# Crystals that contain antimony: calculated volume per atom and density of states near the Fermi level

We calculated the volume per atom and density of states near the Fermi level of 8 crystals that contain antimony with PBEsol in VASP 6.6.1. The table gives the values. The mean atomic mass was taken from the chemical formula and was not calculated.

| crystal | structure | volume per atom (Å³) | DOS within 0.2 eV of the Fermi level (states/eV per atom) | mean atomic mass (u) |
|---|---|---|---|---|
| Ag6SnSb | Pmm2 | 18.39 | 0.235 | 111.0 |
| Ag3Sb | Cu3Au type | 18.52 | 0.272 | 111.3 |
| Al2BSbAs2 | P3m1 | 21.75 | 0.105 | 56.1 |
| Li4SiSnSb4 | Amm2 | 23.34 | 0.276 | 66.2 |
| GaIn2Sb2N | I-4m2 | 25.24 | 0.337 | 92.8 |
| AlIn2Sb2P | P3m1 | 29.58 | 0.062 | 88.5 |
| Sn3Sb2 | P-3m1 | 29.84 | 0.484 | 119.9 |
| Ba4BiSb | I4mm | 42.63 | 0.688 | 146.7 |

Crystals with a higher mean atomic mass mostly had a higher density of states near the Fermi level as well. Comparing Ag6SnSb with Li4SiSnSb4 went against the tendency: the mean atomic mass of Ag6SnSb was higher (111.0 u against 66.2 u), yet its density of states near the Fermi level was lower (0.235 states/eV per atom against 0.276 states/eV per atom). Of the crystals in the table, Ba4BiSb had the highest density of states near the Fermi level, at 0.688 states/eV per atom, and AlIn2Sb2P the lowest density of states near the Fermi level, at 0.062 states/eV per atom.